### Results for crystals that contain cadmium: basal-plane Drude plasma energy, density, c-axis product of resistivity and mean free path and volume per atom

This table collects basal-plane Drude plasma energy, density, c-axis product of resistivity and mean free path and volume per atom for 8 crystals that contain cadmium, all obtained from PBE calculations in VASP.

| crystal | basal-plane Drude plasma energy (eV) | density (g/cm³) | c-axis product of resistivity and mean free path (×10⁻¹⁶ Ω m²) | volume per atom (Å³) |
|---|---|---|---|---|
| CdAg (WC type) | 8.8 | 9.3 | 9.76 | 19.6 |
| MgCd2Ag3 (P-3m1) | 8.1 | 8.3 | 10.37 | 19.1 |
| Mg2CdAg3 (P-3m1) | 7.8 | 7.2 | 10.38 | 18.8 |
| CdAg (P-3m1) | 7.7 | 9.2 | 10.98 | 19.8 |
| CdAg (P-6m2) | 7.6 | 9.2 | 11.66 | 19.8 |
| Zn2CdSb2 (P-3m1) | 4.7 | 6.5 | 27.01 | 24.9 |
| Hf2Cd (I4/mmm) | 3.8 | 11.8 | 23.22 | 21.9 |
| Ti2Cd (I4/mmm) | 3.2 | 6.2 | 29.60 | 18.5 |

The c-axis product of resistivity and mean free path is largest for Ti2Cd, at 29.60 ×10⁻¹⁶ Ω m², and smallest for CdAg (WC type), at 9.76 ×10⁻¹⁶ Ω m². Sorting by basal-plane Drude plasma energy shows a tendency: a higher basal-plane Drude plasma energy is usually paired with a smaller c-axis product of resistivity and mean free path. One exception is Zn2CdSb2 against Hf2Cd: Zn2CdSb2 has the higher basal-plane Drude plasma energy (4.7 eV against 3.8 eV), yet its c-axis product of resistivity and mean free path is larger (27.01 ×10⁻¹⁶ Ω m² against 23.22 ×10⁻¹⁶ Ω m²). For the 5 crystals that contain silver, the mean c-axis product of resistivity and mean free path is 10.63 ×10⁻¹⁶ Ω m², compared with 26.61 ×10⁻¹⁶ Ω m² for the others.